### Crystals that contain silicon: computed minimum direct gaps

The table below lists the minimum direct gaps of 8 crystals that contain silicon, calculated with PBE in VASP. The crystal structures had been relaxed beforehand with r2SCAN, a different method from the one used here. No calculation is needed for the mean atomic mass, which is fixed by the formula of each crystal.

```json
[
  {"crystal": "SiC (wurtzite)", "mean atomic mass (u)": 20, "minimum direct gap (eV)": 4.0},
  {"crystal": "Si5Ge (Imm2)", "mean atomic mass (u)": 36, "minimum direct gap (eV)": 1.0},
  {"crystal": "SiCO4 (P2_1)", "mean atomic mass (u)": 17, "minimum direct gap (eV)": 6.7},
  {"crystal": "SiC (zinc blende)", "mean atomic mass (u)": 20, "minimum direct gap (eV)": 4.5},
  {"crystal": "LaTaSiGeO8 (I-4m2)", "mean atomic mass (u)": 46, "minimum direct gap (eV)": 3.3},
  {"crystal": "HfZn4SiO8 (I-4)", "mean atomic mass (u)": 43, "minimum direct gap (eV)": 2.6},
  {"crystal": "SiSn (P3m1)", "mean atomic mass (u)": 73, "minimum direct gap (eV)": 0.4},
  {"crystal": "ZrSiO4 (I4_1/amd)", "mean atomic mass (u)": 31, "minimum direct gap (eV)": 4.9}
]
```

In terms of minimum direct gap, SiCO4 comes out on top with 6.7 eV, and SiSn at the bottom with 0.4 eV. Where a crystal has a higher mean atomic mass than another, its minimum direct gap is in most cases smaller. A counterexample is given by LaTaSiGeO8 and Si5Ge. Although LaTaSiGeO8 has the higher mean atomic mass (46 u against 36 u), a larger minimum direct gap is obtained for it (3.3 eV against 1.0 eV). A mean minimum direct gap of 5.1 eV is obtained for the 3 crystals that contain carbon, compared with 2.4 eV for the others.